# Crystals that contain manganese and their calculated net spin moment per atom, mean nearest-neighbour distance and formation energy

For 6 crystals that contain manganese we calculated the net spin moment per atom, mean nearest-neighbour distance and formation energy with vdW-DF in SIESTA, and the table collects the results.

```
crystal,structure,net moment per atom (μB),mean nearest-neighbour distance (Å),formation energy (eV/atom)
MnZn3,P6_3/mmc,0.81,2.72,-0.0490
Mn2BiSbO6,Cm,0.80,2.03,-1.6421
Li2Mn3SbO8,C2/m,0.28,1.97,-1.9549
Li2TaMn3O8,C2/m,0.28,1.95,-2.3858
Li2NbMn3O8,C2/m,0.28,1.95,-2.3288
Li2VMn3O8,C2/m,0.42,1.93,-2.2948
```

If you sort by formation energy, the net spin moment per atom tends to climb along with it. It is a tendency, not a strict rule. One pair that breaks the pattern is Li2Mn3SbO8 and Li2VMn3O8. The formation energy of Li2Mn3SbO8 is −1.9549 eV/atom and that of Li2VMn3O8 is −2.2948 eV/atom, yet the net spin moment per atom of Li2Mn3SbO8, 0.28 μB, is smaller than the 0.42 μB of Li2VMn3O8.